The table below lists the band gap and ionisation energy of 6 films that contain sulfur. All values were calculated with PBE+D3 in GPAW. Before these calculations, the crystal structures had been relaxed with a different method, PBE.

```
crystal        crystal structure                   film  band gap (eV)  ionisation energy (eV)
BaSeS(010)                    Cc                  7.4 Å           1.07                    3.78
Zn2SeS(10-10)             P6_3mc                  6.8 Å           1.63                    5.71
CdS(10-10)              wurtzite                 10.9 Å           1.43                    5.96
SnS2(110)                  I-42d                  8.7 Å           1.61                    6.25
ZnS(11-20)              wurtzite                  5.8 Å           2.76                    6.28
Si2SO3(001)                    –  7 Å, S at the surface           2.88                    7.06
```

Crystals with a larger band gap mostly have a higher ionisation energy as well. Here is one case that does not fit: the band gap is 1.63 eV for Zn2SeS(10-10) and 1.43 eV for CdS(10-10), while the ionisation energy is 5.71 eV for Zn2SeS(10-10) and 5.96 eV for CdS(10-10), so Zn2SeS(10-10) has the lower ionisation energy of the two. The band gap runs from 1.07 eV for BaSeS(010) up to 2.88 eV for Si2SO3(001).